For 10 point defects in crystals that contain molybdenum, density of states near the Fermi level and distance to the site's neighbours were calculated with HISS in the unnamed plane-wave code and are given in the table.

```
crystal  crystal structure                      defect  DOS within 0.4 eV of the Fermi level (states/eV per atom)  mean distance to neighbours (Å)
Al5Mo               P6_322   V-doped, cell of 36 atoms                                                       0.14                            2.747
MoP2                Cmc2_1                      25% Ag                                                       0.20                            2.719
MoP                WC type  Sr-doped, cell of 36 atoms                                                       0.29                            2.628
Mo2C                 P-31m   N-doped, cell of 27 atoms                                                       0.49                            2.078
MoSi2               I4/mmm   W-doped, cell of 27 atoms                                                       0.05                            2.591
Mo3Ge                Pm-3n                     16.7% W                                                       0.37                            2.845
Mo3Sn                Pm-3n  Ga-doped, cell of 32 atoms                                                       0.42                            2.758
Mo                     bcc                    1.85% Sr                                                       0.43                            2.818
Ir3Mo             P6_3/mmc  Pt-doped, cell of 24 atoms                                                       0.46                            2.724
TaMoN               P4/nmm   V-doped, cell of 24 atoms                                                       0.22                            2.191
```

At the top of the range in distance to the site's neighbours stood Mo3Ge with 16.7% W with 2.845 Å, and at the bottom N-doped Mo2C with 2.078 Å. In this set, density of states near the Fermi level and distance to the site's neighbours appeared unrelated.